# Point defects in crystals that contain magnesium, calculated maximum gap near the Fermi level and maximum atomic spin moment

For 12 point defects in crystals that contain magnesium, the maximum gap near the Fermi level and maximum atomic spin moment were computed at the PBE level in Quantum ESPRESSO 7.5 and are listed here.

```
crystal    crystal structure                                                              defect  max. gap near the Fermi level (eV)  max. spin moment of an atom (μB)
Mg2TiGeO6                 R3                                          Ga-doped, cell of 40 atoms                               3.232                              0.09
MgZnGe2O6                 R3                          Ge vacancy (site 1 of 2), cell of 39 atoms                               2.306                              0.47
MgHgF4                  Cmmm  S-doped, −0.8% biaxial strain in the (100) plane, cell of 24 atoms                               1.112                              0.50
Mg2ZnCdO4                 Pm                                          Cu-doped, cell of 32 atoms                               0.227                              0.58
Mg3ZnO4                 Cmmm                          Mg vacancy (site 1 of 2), cell of 31 atoms                               3.171                              0.17
MgZn7O8                   Pm                                                            7.14% Cu                               0.335                              0.57
MgZnO2                    Cm                                                             16.7% N                               0.845                              0.60
Mg2GeSnO6                 R3                                          In-doped, cell of 40 atoms                               2.347                              0.14
CsMgCl3             P6_3/mmc                                   Cs interstitial, cell of 31 atoms                               4.029                              0.14
Mg3Zn2O5                R-3m                                          Ag-doped, cell of 40 atoms                               0.972                              0.37
Mg2SiGeO6                 R3                                          Sb-doped, cell of 40 atoms                               2.624                              0.14
MgGaInO4                 R3m                                        Mg vacancy, cell of 27 atoms                               1.548                              0.41
```

Of the crystals in the table, MgZnO2 with 16.7% N had the largest maximum atomic spin moment (0.60 μB) and Ga-doped Mg2TiGeO6 the smallest maximum atomic spin moment (0.09 μB). On the whole, the maximum gap near the Fermi level tended to be smaller where the maximum atomic spin moment was larger. An exception to this was found in the Ge vacancy in MgZnGe2O6 compared with Ag-doped Mg3Zn2O5: 0.47 μB against 0.37 μB for the maximum atomic spin moment, which is larger for the Ge vacancy in MgZnGe2O6, but 2.306 eV against 0.972 eV for the maximum gap near the Fermi level, which is larger for the Ge vacancy in MgZnGe2O6. For the 6 crystals that contain zinc, the mean maximum atomic spin moment came to 0.46 μB, compared with 0.24 μB for the others.